### Calculated maximum shift of a host atom, outward shift of the neighbours and density of states near the Fermi level of point defects in crystals that contain indium

This table collects the calculated maximum shift of a host atom, outward shift of the neighbours and density of states near the Fermi level of 9 point defects in crystals that contain indium. All values come from PBEsol calculations carried out in Quantum ESPRESSO.

| crystal | crystal structure | defect | max. shift of a host atom (Å) | mean outward shift of neighbours (Å) | DOS within 0.4 eV of the Fermi level (states/eV per atom) |
|---|---|---|---|---|---|
| Al2InPN2 | P3m1 | P-on-N antisite (next to 1 Al), cell of 24 atoms | 0.576 | 0.576 | 0.07 |
| GaInAsN | P3m1 | As vacancy, cell of 35 atoms | 0.368 | -0.176 | 0.11 |
| In2PN | P3m1 | P-on-In antisite (next to 3 N and 1 P), cell of 36 atoms | 0.562 | -0.491 | 0.17 |
| CaIn2 | P6_3/mmc | Ca vacancy, cell of 35 atoms | 0.132 | -0.065 | 0.22 |
| LiIn2Pt | Heusler | Li vacancy, cell of 31 atoms | 0.089 | -0.089 | 0.25 |
| In3Au2Sn | R3m | Au-on-In antisite (site 1 of 3), cell of 24 atoms | 0.116 | 0.054 | 0.34 |
| InTe | rock salt | Te-on-In antisite, cell of 32 atoms | 0.092 | 0.092 | 0.42 |
| Ti2InC | P6_3/mmc | Ti vacancy, cell of 31 atoms | 0.090 | 0.090 | 0.51 |
| La3InC | Pm-3m | C vacancy, cell of 39 atoms | 0.119 | 0.119 | 0.77 |

Of the crystals listed, the P-on-N antisite in Al2InPN2 has the largest maximum shift of a host atom (0.576 Å) and the Li vacancy in LiIn2Pt the smallest maximum shift of a host atom (0.089 Å). Crystals with a larger maximum shift of a host atom tend to have a lower density of states near the Fermi level. The C vacancy in La3InC is an exception: its maximum shift of a host atom is larger than that of the Li vacancy in LiIn2Pt (0.119 Å against 0.089 Å), yet its density of states near the Fermi level is higher (0.77 states/eV per atom against 0.25 states/eV per atom). For the 3 crystals that contain nitrogen, the maximum shift of a host atom averages 0.502 Å. The remaining entries average 0.106 Å.